This table contains calculated values of maximum atomic spin moments for 19 crystals that contain germanium. The calculations used r2SCAN and were carried out in the unnamed plane-wave code. Structural relaxation was performed separately, with PBEsol. Unlike the other quantities, the mean atomic mass requires no calculation of the crystal. It is fixed by the formula.

```
crystal               mean atomic mass (u)  max. spin moment of an atom (μB)
Co8Si3Ge (Pm)                         52.4                              1.11
Co8Si7Ge (Cm)                         46.3                              0.55
TiNbGe2O8 (C222)                      34.5                              0.40
Fe3Ge2 (P-6m2)                        62.6                              2.54
Sr2MnGeO6 (P-3m1)                     39.9                              2.49
VFeGe (P-62m)                         59.8                              1.87
Fe2SiGe (P-6m2)                       53.1                              1.88
Al2Ni9Ge (P4/mmm)                     54.6                              0.37
LiFe6Ge4 (R-3m)                       57.5                              2.40
FeNi3Ir3Ge (P4mm)                    110.2                              3.18
ZrTi2NbGe4O16 (I222)                  34.4                              0.22
Ru2Ge3SnO9 (P4/mmm)                   45.5                              1.07
Mn2CoIrGe2 (P-6m2)                    84.4                              3.51
Mn3Co2IrGe6 (Cmmm)                    75.9                              2.43
VGeN2F2 (Pm)                          31.6                              0.84
YMn2GeC (Cmcm)                        56.7                              1.72
V2Pd3PtGe2 (Pm)                       95.2                              1.72
VZn2Ge (P4/mmm)                       63.6                              1.59
Mn2GaCo4Ge (R-3m)                     61.0                              3.00
```

The largest maximum atomic spin moment in the table belongs to Mn2CoIrGe2 (3.51 μB), the smallest to ZrTi2NbGe4O16 (0.22 μB). Crystals with a higher mean atomic mass mostly have a larger maximum atomic spin moment as well. VZn2Ge and Sr2MnGeO6 deviate from this tendency. VZn2Ge has the higher mean atomic mass of the two (63.6 u against 39.9 u), yet its maximum atomic spin moment is smaller than that of Sr2MnGeO6 (1.59 μB against 2.49 μB). Averaged over the 3 crystals that contain iridium, the maximum atomic spin moment is 3.04 μB. Averaged over the rest, it is 1.49 μB.

These results do not establish that all listed crystals can be made, and some of them exist only on paper.